The following table gives calculated values of surface energy, mean nearest-neighbour distance and work function for 9 films with (100) faces. All calculations used PBEsol and were run in VASP.

| crystal | crystal structure | film | surface energy (J/m²) | mean nearest-neighbour distance (Å) | work function (eV) |
|---|---|---|---|---|---|
| BaSrBi(100) | I4/mmm | 5.1 Å | 0.35 | 3.367 | 2.193 |
| MgPb(100) | Pmma | 8.0 Å | 0.49 | 3.171 | 3.775 |
| Pt2SiGe(100) | Pmn2_1 | 9.1 Å | 1.54 | 2.415 | 4.932 |
| TaAsP(100) | C2/m | 15.9 Å | 1.82 | 2.539 | 4.814 |
| Zr2Pd(100) | I4/mmm | 8.3 Å | 2.11 | 2.792 | 3.682 |
| YRh2Si2(100) | I4/mmm | 8.0 Å | 2.18 | 2.476 | 4.279 |
| IrSi(100) | Pnma | 8.3 Å | 2.85 | 2.382 | 5.081 |
| CoNiB2(100) | P2_1/m | 3.7 Å | 2.88 | 1.844 | 5.179 |
| CoW2B2(100) | Immm | 7.9 Å | 4.25 | 2.055 | 4.762 |

At one end of the mean nearest-neighbour distance range stands BaSrBi(100) with 3.367 Å. At the other end stands CoNiB2(100) with 1.844 Å. In general, the larger the mean nearest-neighbour distance, the lower the surface energy, although the trend is not strict. Compare Zr2Pd(100) and Pt2SiGe(100): the mean nearest-neighbour distance is 2.792 Å for Zr2Pd(100) and 2.415 Å for Pt2SiGe(100), so Zr2Pd(100) has the larger mean nearest-neighbour distance. Its surface energy, however, is higher: 2.11 J/m² against 1.54 J/m².